Calculated band gaps for 7 crystals of space group Pm that contain nitrogen (LAK, VASP). Before these runs the structures were relaxed with a different method, r2SCAN. The mean atomic mass needs no calculation beyond the formula.

```
crystal	band gap (eV)	mean atomic mass (u)
ZnAl2SiN4	3.370	25
ZnAl2GeN4	2.407	31
ZrZnAl2N4	3.208	33
ZnAl2SnN4	1.551	37
HfTiCN	0.000	63
Nb3WC2N2	0.000	64
Ta2MoCN2	0.000	83
```

On the whole, crystals with a larger band gap have a lower mean atomic mass, though not without exception. ZrZnAl2N4 goes against this: its band gap is larger than that of ZnAl2GeN4 (3.208 eV against 2.407 eV), yet its mean atomic mass of 33 u is higher than the 31 u of ZnAl2GeN4.